# Table of mean nearest-neighbour distance and formation energy: crystals that contain aluminium

The table below lists the mean nearest-neighbour distance and formation energy of 14 crystals that contain aluminium, which I calculated with LDA in VASP.

```json
[
  {"crystal": "Al2PdGe2 (P-3m1)", "mean nearest-neighbour distance (Å)": 2.59, "formation energy (eV/atom)": -0.141},
  {"crystal": "Al6CuIrMo (I4mm)", "mean nearest-neighbour distance (Å)": 2.50, "formation energy (eV/atom)": -0.181},
  {"crystal": "Al4Sb3N (P-43m)", "mean nearest-neighbour distance (Å)": 2.23, "formation energy (eV/atom)": -0.210},
  {"crystal": "SmAlGe (I4_1md)", "mean nearest-neighbour distance (Å)": 2.68, "formation energy (eV/atom)": -0.646},
  {"crystal": "TaAlRu2 (Heusler)", "mean nearest-neighbour distance (Å)": 2.64, "formation energy (eV/atom)": -0.711},
  {"crystal": "Al3SbN4 (P-43m)", "mean nearest-neighbour distance (Å)": 1.96, "formation energy (eV/atom)": -0.881},
  {"crystal": "AlGaS3 (R3c)", "mean nearest-neighbour distance (Å)": 2.35, "formation energy (eV/atom)": -0.942},
  {"crystal": "YAl3N4 (Pmmm)", "mean nearest-neighbour distance (Å)": 2.06, "formation energy (eV/atom)": -1.473},
  {"crystal": "ScAl2N3 (Cm)", "mean nearest-neighbour distance (Å)": 1.91, "formation energy (eV/atom)": -1.761},
  {"crystal": "ScAlN2 (Pmmn)", "mean nearest-neighbour distance (Å)": 2.06, "formation energy (eV/atom)": -1.887},
  {"crystal": "TaAlGe2O8 (I-4m2)", "mean nearest-neighbour distance (Å)": 1.77, "formation energy (eV/atom)": -2.547},
  {"crystal": "Li3AlMo2O6 (C2/m)", "mean nearest-neighbour distance (Å)": 1.96, "formation energy (eV/atom)": -2.571},
  {"crystal": "La2AlFeO6 (P4/mmm)", "mean nearest-neighbour distance (Å)": 2.02, "formation energy (eV/atom)": -3.268},
  {"crystal": "GdAlO3 (P3m1)", "mean nearest-neighbour distance (Å)": 1.98, "formation energy (eV/atom)": -3.325}
]
```

The mean nearest-neighbour distance ranges from 1.77 Å for TaAlGe2O8 to 2.68 Å for SmAlGe. On the whole, the mean nearest-neighbour distance is larger where the formation energy is higher. An exception is Al3SbN4: its formation energy is higher than that of ScAlN2 (-0.881 eV/atom against -1.887 eV/atom), yet its mean nearest-neighbour distance is smaller (1.96 Å against 2.06 Å).